### Table of band gap and formation energy: crystals of space group C2/c

The table below lists the band gap and formation energy of 16 crystals of space group C2/c, which I calculated with PBEsol in CP2K. Unlike the other columns, the mean atomic mass follows directly from the formula.

| crystal | band gap (eV) | formation energy (eV/atom) | mean atomic mass (u) |
|---|---|---|---|
| YTaO4 | 4.07 | −3.401 | 55.64 |
| LuScTi2O7 | 3.54 | −3.368 | 38.88 |
| LaNbO4 | 3.52 | −3.183 | 49.30 |
| LiTaSiO5 | 3.79 | −2.839 | 37.00 |
| Li2TaNbO6 | 3.80 | −2.677 | 38.37 |
| LiTaGeO5 | 3.80 | −2.374 | 42.56 |
| ZrHfTiN3 | 0.00 | −1.997 | 59.93 |
| LaNbS4 | 0.27 | −1.453 | 60.01 |
| LaNbSe4 | 0.00 | −1.127 | 91.28 |
| LiSbS2 | 0.00 | −0.729 | 48.21 |
| TaNbC2 | 0.00 | −0.697 | 74.47 |
| Ni4B3 | 0.00 | −0.339 | 38.17 |
| Pt4B3 | 0.00 | −0.081 | 116.11 |
| Ag2Au | 0.00 | −0.050 | 137.57 |
| AgAuPt | 0.00 | 0.021 | 166.64 |
| AuPt2 | 0.00 | 0.073 | 195.71 |

Sorting by formation energy roughly reverses the order by band gap, since higher formation energies tend to come with smaller band gaps. LiTaGeO5 and LaNbO4 go against this. LiTaGeO5 has the higher formation energy of the two, −2.374 eV/atom compared with −3.183 eV/atom, but its band gap, 3.80 eV, is larger than the 3.52 eV of LaNbO4.